Table of crystals of space group Fm-3m that contain lead with formation energy, band gap and lattice parameter a

I computed formation energy, band gap and lattice parameter a for 10 crystals of space group Fm-3m that contain lead with PBE, using ABINIT 10.8.3. The results are in the table.

```
crystal    formation energy (eV/atom)  band gap (eV)  a (Å)
HfTiPb2O6                      -2.375            2.5   8.11
ZrNbPb2O6                      -2.167            0.0   8.27
Ba2SnPbO6                      -1.881            0.0   8.51
ZrSnPb2O6                      -1.868            2.5   8.30
TiSnPb2O6                      -1.783            2.6   8.08
NbSnPb2O6                      -1.593            0.0   8.26
TlPb3                           0.030            0.0   8.00
InPb3                           0.032            0.0   7.92
GaPb3                           0.085            0.0   7.79
ZnPb3                           0.122            0.0   7.72
```

- The formation energy and the lattice parameter a tend to move in opposite directions here.
- ZrSnPb2O6 and HfTiPb2O6 go against this. ZrSnPb2O6 has the higher formation energy (-1.868 eV/atom against -2.375 eV/atom), yet its lattice parameter a is larger: 8.30 Å against 8.11 Å.
- GaPb3 7.79 Å, InPb3 7.92 Å, TlPb3 8.00 Å: one element moves down the periodic table, and the lattice parameter a goes up at each step.
- Ba2SnPbO6 has the largest lattice parameter a in the table, 8.51 Å. ZnPb3 has the smallest, 7.72 Å.